The table lists 9 crystals that contain tungsten together with their band gap and effective hole mass, calculated with GLLB-SC in GPAW. The crystal structures had previously been relaxed with PBE+D3(BJ). The column of mean atomic masses does not derive from the calculations. It follows from the composition given by the formula.

```
crystal             band gap (eV)  hole mass (mₑ)  mean atomic mass (u)
W2Mo2TeSe6S (P3m1)           0.45             1.2                  99.4
WMoTeSe3 (P2/m)              1.11             1.1                 107.4
W3MoSe4S4 (P3m1)             1.15             0.8                  91.0
WMoSe2S2 (Pm)                1.19             0.8                  83.6
WMoSe4 (Pmma)                1.21             1.0                  99.3
WMo3S8 (Imm2)                1.24             0.7                  60.7
WSeS (P6_3mc)                1.26             0.7                  98.3
W2Se3S (P2/m)                1.27             0.8                 106.1
W2SeS3 (P3m1)                1.29             0.7                  90.5
```

The band gap and the effective hole mass tend to move in opposite directions across the table. A counterexample is provided by WMoSe4 and W3MoSe4S4. The band gap is 1.21 eV for WMoSe4 and 1.15 eV for W3MoSe4S4, so that of WMoSe4 is larger. The effective hole mass is 1.0 mₑ for WMoSe4 and 0.8 mₑ for W3MoSe4S4, so that of WMoSe4 is larger. Of all crystals listed, W2SeS3 has the largest band gap (1.29 eV) and W2Mo2TeSe6S the smallest (0.45 eV). Whether each of these crystals can be synthesized is not decided by such calculations, and some are known only as computed structures.